For a first look at crystals of three elements, the table shows the band gaps of 16 of them, as calculated with G0W0@PBEsol in VASP 6.6.1. Before these calculations, the crystal structures had been relaxed with a different method, PBEsol. The mean atomic mass is worked out from the formula, not from the calculations.

| crystal | mean atomic mass (u) | band gap (eV) |
|---|---|---|
| GaAlN2 (Pmn2_1) | 31.2 | 4.4 |
| WPbO4 (I4_1/a) | 75.8 | 4.7 |
| Hf2SN2 (Immm) | 83.4 | 3.0 |
| Cu7AgO4 (C2/m) | 51.4 | 1.1 |
| ScNbO4 (P-4m2) | 33.6 | 3.1 |
| AlIn2As3 (P3m1) | 80.2 | 0.8 |
| Zn3CdSe4 (P3m1) | 78.1 | 1.7 |
| LiTaO3 (P4/mbm) | 47.2 | 3.7 |
| BaSnTe2 (R-3m) | 127.8 | 1.8 |
| BaSiO3 (Amm2) | 42.7 | 5.3 |
| NaGaSe2 (I-42d) | 62.7 | 3.0 |
| LiAsSe2 (Cc) | 60.0 | 0.7 |
| Zr3HfO8 (I-42m) | 48.3 | 5.8 |
| AlGa2N3 (P6_3mc) | 34.7 | 3.9 |
| AlGaO3 (R32) | 28.9 | 6.3 |
| BaHgTe2 (R-3m) | 148.3 | 0.7 |

- The crystals that contain oxygen, 7 in all, have a mean band gap of 4.3 eV, while the other crystals have a mean of 2.2 eV.
- Crystals with a higher mean atomic mass mostly have a smaller band gap.
- Hf2SN2 and LiAsSe2 go against this. With 83.4 u, Hf2SN2 has the higher mean atomic mass (for LiAsSe2 it is 60.0 u), but the band gap of Hf2SN2, 3.0 eV, is larger than that of LiAsSe2, 0.7 eV.